Computed bulk modulus, longitudinal speed of sound, volume per atom and elastic constant C11 for a set of crystals that contain oxygen

Below are 6 crystals that contain oxygen. For each one, SevenNet 0.13.0 calculations at the SevenNet-0 level give the bulk modulus, longitudinal speed of sound, volume per atom and elastic constant C11 shown.

| crystal | structure | bulk modulus (GPa) | longitudinal speed of sound (km/s) | volume per atom (Å³) | C11 (GPa) |
|---|---|---|---|---|---|
| YAlO3 | cubic perovskite | 197 | 8.08 | 10.27 | 350 |
| TiO2 | I4_1/amd | 177 | 8.03 | 11.74 | 295 |
| ZnGa2O4 | spinel | 165 | 6.51 | 10.81 | 215 |
| Sr2ScNbO6 | P4/mmm | 146 | 7.10 | 13.78 | 297 |
| ZnIn4CdO8 | F-43m | 131 | 5.35 | 13.90 | 171 |
| ZnAgSbO4 | I-4 | 42 | 3.48 | 17.11 | 64 |

Of all entries, YAlO3 shows the highest bulk modulus (197 GPa) and ZnAgSbO4 the lowest (42 GPa). You can see a tendency for the bulk modulus to be higher where the longitudinal speed of sound is higher. Compare Sr2ScNbO6 and ZnGa2O4: the longitudinal speed of sound is 7.10 km/s for Sr2ScNbO6 and 6.51 km/s for ZnGa2O4, while the bulk modulus is 146 GPa and 165 GPa. So Sr2ScNbO6 has the higher longitudinal speed of sound but a lower bulk modulus.